Below are the lattice parameter c and density for 6 crystals of space group I-42d that contain sulfur, calculated with PBEsol as implemented in ABINIT 10.8.3.

```
crystal	c (Å)	density (g/cm³)
SiS2	8.59	2.35
GeS2	9.03	3.22
SnS2	9.97	3.64
AlCuS2	10.47	3.55
AgGaS2	10.51	4.77
MgCdS2	11.49	3.55
```

As a rough rule in this table, the lattice parameter c is larger for crystals whose density is higher, although not every pair follows it. One pair that goes against the trend is SnS2 and MgCdS2. The density is 3.64 g/cm³ for SnS2 and 3.55 g/cm³ for MgCdS2, while the lattice parameter c is 9.97 Å and 11.49 Å, so the lattice parameter c of SnS2 is smaller despite its higher density. The lattice parameter c is largest for MgCdS2, at 11.49 Å, and smallest for SiS2, at 8.59 Å. Along SiS2 8.59 Å, GeS2 9.03 Å, SnS2 9.97 Å, where a single element is replaced by the next one down its group, the lattice parameter c grows steadily.